Calculated defect formation energy and gap between filled and empty levels: point defects in crystals that contain oxygen

The following 10 point defects in crystals that contain oxygen are listed with their defect formation energy and gap between filled and empty levels, as calculated in GPAW 26.7.0 with PBEsol.

| crystal | crystal structure | defect | defect formation energy (eV) | gap between filled and empty levels (eV) |
|---|---|---|---|---|
| MgTiB2O6 | R-3 | Mg-on-Ti antisite, cell of 40 atoms | 5.89 | 0.0 |
| Al3InO6 | R3 | Al vacancy (site 2 of 3), cell of 39 atoms | 12.02 | 0.0 |
| Mg4ZnCdO6 | P-3m1 | Zn-on-Cd antisite, cell of 48 atoms | −0.58 | 2.4 |
| YNbO4 | P2/c | Nb vacancy, cell of 23 atoms | 17.37 | 0.0 |
| WMoO6 | P4/n | Mo-on-W antisite, cell of 32 atoms | 0.92 | 0.6 |
| MgSc2O4 | spinel | Sc vacancy, cell of 27 atoms | 13.45 | 0.0 |
| PbTiO3 | P4mm | O vacancy (next to 1 Ti), cell of 29 atoms | 4.89 | 0.1 |
| MgZnO2 | Cm | O vacancy (site 5 of 6), cell of 23 atoms | 4.31 | 1.9 |
| Ta2O5 | Cmmm | H interstitial, cell of 29 atoms | 0.21 | 0.0 |
| MgZn2CdO4 | P3m1 | O vacancy (next to 3 Mg and 1 Zn), cell of 31 atoms | 5.14 | 0.5 |

As a tendency, defect formation energy is lower in crystals whose gap between filled and empty levels is larger. The tendency does not hold for the O vacancy in MgZn2CdO4 and the H interstitial in Ta2O5. Although the gap between filled and empty levels of the O vacancy in MgZn2CdO4 (0.5 eV) is larger than that of the H interstitial in Ta2O5 (0.0 eV), its defect formation energy (5.14 eV) is higher than that of the H interstitial in Ta2O5 (0.21 eV). The mean gap between filled and empty levels is 1.6 eV among the 3 crystals that contain zinc and 0.1 eV among the others. The energies given are for neutral defects, with the pure elements as the source and sink of exchanged atoms.